# Computed bulk modulus and density of states near the Fermi level for a set of crystals of two elements

Below are 11 crystals of two elements with their bulk modulus and density of states near the Fermi level. All values were calculated with PBEsol using the unnamed plane-wave code.

| crystal | structure | bulk modulus (GPa) | DOS within 0.2 eV of the Fermi level (states/eV per atom) |
|---|---|---|---|
| TaSi2 | P6_422 | 197 | 0.37 |
| Fe7Ru | P-6m2 | 325 | 1.11 |
| VRh8 | I4/mmm | 289 | 1.09 |
| Ag3Au2 | R-3m | 141 | 0.27 |
| MgBe3 | P-6m2 | 80 | 0.15 |
| ZrAg5 | P4/mmm | 117 | 0.46 |
| TiIr3 | I4/mmm | 321 | 0.73 |
| MnPd3 | Cu3Au type | 180 | 1.00 |
| Pt2Sn3 | P6_3/mmc | 120 | 0.33 |
| IrO2 | I4_1/amd | 207 | 0.60 |
| PaN | NiAs type | 205 | 1.05 |

The highest density of states near the Fermi level in the table belongs to Fe7Ru (1.11 states/eV per atom), the lowest to MgBe3 (0.15 states/eV per atom). Where the bulk modulus is higher, the density of states near the Fermi level is mostly higher too. An exception: Ag3Au2, with bulk modulus 141 GPa, has a density of states near the Fermi level of 0.27 states/eV per atom, while ZrAg5, with bulk modulus 117 GPa, has 0.46 states/eV per atom. So Ag3Au2 has the higher bulk modulus, but its density of states near the Fermi level is lower. TiIr3 has a higher bulk modulus than PaN (321 GPa against 205 GPa), yet a lower density of states near the Fermi level (0.73 states/eV per atom against 1.05 states/eV per atom). This pair is a further exception.